# Sheets that contain indium and their energy above the bulk, layer spacing and band gap

The table lists the energy above the bulk, layer spacing and band gap of 17 sheets that contain indium. All values were calculated with LDA in SIESTA 5.4.2.

| crystal | form | energy above the bulk (J/m²) | layer spacing (Å) | band gap (eV) |
|---|---|---|---|---|
| GaInSe2 | 4 layers | 0.2 | 8.0087 | 0.532 |
| InS | 4 layers | 0.3 | 7.8342 | 1.009 |
| GaIn3S4 | 2 layers | 0.2 | 7.8058 | 1.461 |
| In2Te5 | 2 layers | 0.3 | 6.6353 | 0.841 |
| InSb3Te6 | 2 layers | 0.4 | 9.8568 | 0.200 |
| In2SeS | 4 layers | 0.2 | 8.0108 | 0.730 |
| GaInS2 | 2 layers | 0.2 | 7.7494 | 1.542 |
| In4Te2SeS | 2 layers | 0.2 | 8.4370 | 0.920 |
| GaInTeSe | 2 layers | 0.2 | 8.2931 | 0.791 |
| GaIn2Se3 | 2 layers | 0.2 | 8.0645 | 1.153 |
| ZnIn2S4 | 2 layers | 0.7 | 12.1133 | 0.000 |
| GaIn3Te2Se2 | 2 layers | 0.2 | 8.4696 | 0.814 |
| In2BrClO2 | 2 layers | 0.2 | 8.1159 | 2.090 |
| InTe | 2 layers | 0.2 | 8.5901 | 0.969 |
| GaIn2S4 | 2 layers | 0.3 | 12.3835 | 0.000 |
| GaIn2Te4 | 2 layers | 0.3 | 14.1616 | 0.000 |
| Ga2In2SeS3 | 2 layers | 0.2 | 7.8832 | 1.517 |

Crystals with a larger band gap mostly have a smaller layer spacing. In2BrClO2 and In2Te5 break the pattern. The band gap is 2.090 eV for In2BrClO2 and 0.841 eV for In2Te5. The layer spacing is 8.1159 Å for In2BrClO2 and 6.6353 Å for In2Te5, so that of In2BrClO2 is larger.